**Point defects in crystals that contain gallium: outward shift of the neighbours, maximum shift of a host atom and defect formation energy**

We calculated outward shift of the neighbours, maximum shift of a host atom and defect formation energy for 7 point defects in crystals that contain gallium. All values come from MACE-MPA-0 calculations carried out in MACE 0.3.16.

| crystal | crystal structure | defect | mean outward shift of neighbours (Å) | max. shift of a host atom (Å) | defect formation energy (eV) |
|---|---|---|---|---|---|
| Al2GaInSe4 | – | Al vacancy (next to 1 In and 3 Se), sheet, cell of 31 atoms | −0.532 | 1.29 | 1.650 |
| GaAlAs2 | Cm | As vacancy (site 2 of 6), cell of 35 atoms | −0.340 | 0.58 | 3.331 |
| Al2GaInN4 | Pm | Al-on-In antisite, cell of 32 atoms | −0.201 | 0.21 | −3.520 |
| Al3GaIn2N6 | P3m1 | Ga-on-In antisite (site 1 of 2), cell of 36 atoms | −0.156 | 0.20 | −1.537 |
| AlGaO3 | R32 | O vacancy (site 1 of 2), cell of 39 atoms | 0.108 | 0.18 | 6.723 |
| AlGaSbAs | R3m | Ga-on-Al antisite, cell of 28 atoms | 0.020 | 0.03 | 0.214 |
| AlGa3P4 | P3m1 | Al-on-Ga antisite (site 3 of 3), cell of 32 atoms | 0.001 | 0.01 | −0.395 |

On the whole, outward shift of the neighbours and maximum shift of a host atom move in opposite directions here: where the outward shift of the neighbours is larger, the maximum shift of a host atom is mostly smaller. The tendency does not hold for the O vacancy in AlGaO3 and the Al-on-Ga antisite in AlGa3P4. Although the outward shift of the neighbours of the O vacancy in AlGaO3 is larger (0.108 Å compared with 0.001 Å), its maximum shift of a host atom of 0.18 Å is larger than the 0.01 Å of the Al-on-Ga antisite in AlGa3P4. Among these crystals, the O vacancy in AlGaO3 has the largest outward shift of the neighbours, 0.108 Å, and the Al vacancy in Al2GaInSe4 has the smallest, −0.532 Å.

Only neutral defects are considered, and their energies are defined for exchange of atoms with the pure elements.